Results for films that contain oxygen: work function and net spin moment per atom

Calculations with PBE in Quantum ESPRESSO gave the work function and net spin moment per atom of 14 films that contain oxygen. These values are collected in the table.

| crystal | crystal structure | film | work function (eV) | net moment per atom (μB) |
|---|---|---|---|---|
| TiVO4(100) | Cmmm | 13.0 Å | 5.676 | 0.17 |
| SrCdFeO4(001) | – | 12 Å, Cd at the surface | 4.477 | 0.47 |
| VO2(100) | P4_2/mnm | 9.2 Å | 5.752 | 0.33 |
| VMnO4(100) | Cmmm | 12.7 Å | 6.350 | 0.67 |
| LiFeO2(001) | I4_1/amd | 6.3 Å | 4.522 | 1.02 |
| MnO2(100) | rutile | 8.9 Å | 6.845 | 1.00 |
| SrFePbO4(001) | – | 12 Å, Pb at the surface | 3.597 | 0.48 |
| TaCrO4(100) | Cmmm | 6.5 Å | 5.030 | 0.47 |
| NbVO4(100) | I-4m2 | 7.8 Å | 4.581 | 0.33 |
| ZnNiO2(001) | – | 8 Å, Zn at the surface | 3.902 | 0.48 |
| Ti3SO5(110) | – | 10 Å, S at the surface | 5.897 | 0.02 |
| TiRuO4(010) | Cmmm | 6.7 Å | 5.769 | 0.30 |
| TiCrO4(010) | Cmmm | 6.5 Å | 6.022 | 0.33 |
| MoO2(100) | P4_2/mnm | 4.7 Å | 4.398 | 0.50 |

- For MnO2(100), the work function is 6.845 eV. No other crystal here reaches that. At the other end stands SrFePbO4(001), with 3.597 eV.
- Knowing the work function of a crystal in this table says little about its net spin moment per atom.
- The crystals that contain iron number 3. They have a mean work function of 4.199 eV. For the rest it is 5.475 eV.